Crystals of space group Fmm2 that contain sulfur: lattice parameter b and mean nearest-neighbour distance

The lattice parameter b and mean nearest-neighbour distance shown below were not measured but calculated, with Stillinger-Weber in LAMMPS, for 6 crystals of space group Fmm2 that contain sulfur. The values of mean atomic mass are not outcomes of the calculations but follow from the formula of each crystal. Keep in mind that this kind of calculation does not show whether all of these crystals can be made. Some of them are known only from theory.

| crystal | b (Å) | mean nearest-neighbour distance (Å) | mean atomic mass (u) |
|---|---|---|---|
| Zn2Cd2TeSeS2 | 8.31 | 2.48 | 78.3 |
| ZnCd3Se2S2 | 8.26 | 2.47 | 78.1 |
| Zn2Cd2Se3S | 8.23 | 2.46 | 78.1 |
| Zn4Cd4TeSeS6 | 8.16 | 2.44 | 69.4 |
| Zn2Cd2SeS3 | 8.08 | 2.43 | 66.3 |
| Zn3CdSe2S2 | 7.96 | 2.41 | 66.3 |

We can check that there are no exceptions here: the crystals stand in the same order whether we sort them by mean nearest-neighbour distance or by lattice parameter b. If we sort the table by lattice parameter b, Zn2Cd2TeSeS2 comes out on top with 8.31 Å, and Zn3CdSe2S2 sits at the bottom with 7.96 Å.